We use the unnamed code to calculate, with r2SCAN, the densities of states near the Fermi level of 15 crystals of space group Cm. The table collects the results. PBE supplies the relaxed structures on which these calculations rest. The formula gives the mean atomic mass directly, independent of the calculations.

| crystal | mean atomic mass (u) | DOS within 0.2 eV of the Fermi level (states/eV per atom) |
|---|---|---|
| Si2Ge3Sn2C | 65.4 | 0.15 |
| ZrCu | 77.4 | 0.94 |
| Fe2CoNi | 57.3 | 0.68 |
| AlWMo2N4 | 57.3 | 0.35 |
| AlGaIn3Sb3N2 | 83.4 | 0.16 |
| SiGe2Pb | 95.1 | 0.07 |
| In2Ni3Sb2 | 92.7 | 0.44 |
| AlNiCu | 49.7 | 0.49 |
| Al3Cu4AgPt2 | 83.3 | 0.37 |
| FeSnBi2O6 | 68.9 | 0.12 |
| HfFe5Ge2Sn2 | 84.0 | 0.53 |
| MnFe5Ge2Sn2 | 71.7 | 0.53 |
| Al2NiCu | 44.1 | 0.23 |
| Al2Ga2AsN3 | 38.8 | 0.05 |
| WMoSi2Ge2 | 80.2 | 0.11 |

- We find the highest density of states near the Fermi level for ZrCu, at 0.94 states/eV per atom, and the lowest density of states near the Fermi level for Al2Ga2AsN3, at 0.05 states/eV per atom.
- We see no clear link between the density of states near the Fermi level and the mean atomic mass here.
- On average, the density of states near the Fermi level is 0.11 states/eV per atom for the 3 crystals that contain silicon and 0.41 states/eV per atom for the others.

We cannot tell from such calculations whether every crystal here can be made. A few of them exist only on paper.